Work function, surface energy and density of states near the Fermi level of films with (10-10) faces from calculation

For 11 films with (10-10) faces I calculated the work function, surface energy and density of states near the Fermi level with PBE, running the calculations in VASP. The results are in the table that follows.

```
crystal            crystal structure    film  work function (eV)  surface energy (J/m²)  DOS within 0.2 eV of the Fermi level (states/eV per atom)
Ti(10-10)                        hcp  10.2 Å               3.857                  2.035                                                      1.676
Ir(10-10)                        hcp   7.1 Å               5.398                  2.239                                                      1.438
HfW5N6(10-10)                  P-31m   4.3 Å               4.403                  2.423                                                      0.764
Ni2Ge(10-10)                P6_3/mmc  14.0 Å               4.704                  1.541                                                      0.716
TiNbAl2Ru4(10-10)               R-3m   6.3 Å               4.199                  2.686                                                      0.712
Nb2AlC(10-10)               P6_3/mmc   8.1 Å               4.140                  2.774                                                      0.665
MnTe(10-10)                NiAs type  11.0 Å               4.672                  0.407                                                      0.625
MoN(10-10)                  P6_3/mmc  12.4 Å               4.757                  1.939                                                      0.531
VMoN2(10-10)                P6_3/mmc   7.3 Å               4.549                  2.451                                                      0.498
SrCu4As2(10-10)                 R-3m   3.6 Å               3.828                  0.901                                                      0.333
CuAuSb2(10-10)                 P-3m1   3.8 Å               4.068                  0.251                                                      0.253
```

The largest work function in the table belongs to Ir(10-10), at 5.398 eV, and the smallest to SrCu4As2(10-10), at 3.828 eV. In this table I see no clear relation between the density of states near the Fermi level and the work function.